Calculated maximum atomic spin moment and formation energy are given here for 10 crystals of three elements. The method is PBEsol, and the program is VASP 6.6.1. Mean atomic masses come from the chemical formula alone.

```
crystal             max. spin moment of an atom (μB)  mean atomic mass (u)  formation energy (eV/atom)
Fe2CoNi5 (Pmmm)                                2.763                    58                       -0.07
TiNb2O6 (P-3m1)                                0.489                    37                       -2.64
MnFeCo2 (Pmmm)                                 1.896                    57                        0.03
Fe4Co5Pd (Cmmm)                                2.570                    62                        0.07
Fe6RuGe (P4/mmm)                               2.376                    64                        0.00
InCuF4 (R-3m)                                  0.146                    42                       -1.86
Fe3NiB4 (Pmn2_1)                               1.142                    34                       -0.43
Ta5NbFe7 (R3m)                                 1.305                   107                       -0.23
CaTi2S4 (I4_1/amd)                             0.651                    38                       -1.53
MnFe2Co2 (Fmmm)                                2.363                    57                        0.07
```

The maximum atomic spin moment and the formation energy tend to rise together in this table. The tendency fails for Fe2CoNi5 and MnFe2Co2. The maximum atomic spin moment is 2.763 μB for Fe2CoNi5 and 2.363 μB for MnFe2Co2. The formation energy is -0.07 eV/atom for Fe2CoNi5 and 0.07 eV/atom for MnFe2Co2, so that of Fe2CoNi5 is lower. Of the crystals in the table, Fe2CoNi5 has the largest maximum atomic spin moment, at 2.763 μB. The smallest maximum atomic spin moment belongs to InCuF4, at 0.146 μB. Averaged over the 7 crystals that contain iron, the maximum atomic spin moment is 2.059 μB. Averaged over the others, it is 0.429 μB.